# Crystals that contain fluorine: volume per atom, Debye temperature and electronic permittivity

Here are 9 crystals that contain fluorine, each with its volume per atom, Debye temperature and electronic permittivity. The numbers come from calculations with PBEsol, run in VASP.

| crystal | structure | volume per atom (Å³) | elastic Debye temperature (K) | electronic relative permittivity |
|---|---|---|---|---|
| ThCs2F6 | P-62m | 18.88 | 217.38 | 2.6 |
| Li3Cl2F | I4/mmm | 14.18 | 422.51 | 2.7 |
| MgZnHF3 | Cmcm | 10.76 | 481.36 | 2.6 |
| Ba3CdF8 | Pm-3m | 17.53 | 264.47 | 2.5 |
| MgZn3F8 | Immm | 11.47 | 435.36 | 2.4 |
| K4HF3 | Pm-3m | 19.22 | 329.02 | 2.2 |
| Cs4HF3 | Pm-3m | 27.03 | 166.69 | 2.7 |
| Sr2Cu2SeSF2 | P4mm | 17.00 | 325.79 | 5.8 |
| CsKF2 | P4/mmm | 23.25 | 218.03 | 2.2 |

The volume per atom is largest for Cs4HF3 (27.03 Å³) and smallest for MgZnHF3 (10.76 Å³). The Debye temperature and the volume per atom mostly pull in opposite directions. A higher Debye temperature usually comes with a smaller volume per atom.

Compare K4HF3 with Ba3CdF8. The Debye temperature is 329.02 K for K4HF3 and 264.47 K for Ba3CdF8. The volume per atom is 19.22 Å³ for K4HF3 and 17.53 Å³ for Ba3CdF8. So K4HF3 has the higher Debye temperature but the larger volume per atom. The 3 crystals that contain caesium have a mean volume per atom of 23.05 Å³. The others average 15.03 Å³.